For 19 crystals that contain tantalum, the minimum optical phonon frequency and density of states near the Fermi level were calculated with r2SCAN, using the unnamed code. The results are given in the table below.

| crystal | min. optical phonon at Γ (cm⁻¹) | DOS within 0.2 eV of the Fermi level (states/eV per atom) |
|---|---|---|
| TaVN2 (Pmm2) | 242.8 | 0.070 |
| TaSi2 (Fddd) | 150.1 | 0.236 |
| Hf2TaC2N (P3m1) | 86.9 | 0.248 |
| HfTa2C3 (P-3m1) | 101.2 | 0.249 |
| ZrTaC2 (R-3m) | 143.3 | 0.270 |
| Ta3WC2 (P3m1) | 73.0 | 0.285 |
| Ta3Mo3N4 (P4mm) | 74.1 | 0.304 |
| Ta3Sb (Pm-3n) | 89.6 | 0.322 |
| Ta4GeC3 (P-43m) | 97.7 | 0.337 |
| Zr2HfTaN4 (P-6m2) | 85.9 | 0.354 |
| Ta2MoN3 (P-6m2) | 120.1 | 0.375 |
| ZrTi2TaN4 (P4mm) | 125.2 | 0.395 |
| TaNb2CN2 (P-6m2) | 130.2 | 0.396 |
| Ta2Al5Rh (P4/mmm) | 85.3 | 0.547 |
| TiTaN2 (P-3m1) | 190.0 | 0.548 |
| TaNbW2 (Cmm2) | 90.3 | 0.663 |
| TaRuWMo (F-43m) | 119.8 | 0.693 |
| Ta2Al3Co (R-3m) | 113.4 | 0.752 |
| Ta8Cr (I4/mmm) | 75.6 | 1.184 |

The density of states near the Fermi level ranges from 0.070 states/eV per atom for TaVN2 to 1.184 states/eV per atom for Ta8Cr. No clear connection between the minimum optical phonon frequency and the density of states near the Fermi level can be seen among these crystals.

Calculations of this kind do not show whether all of these crystals can be made, and some of them exist only on paper.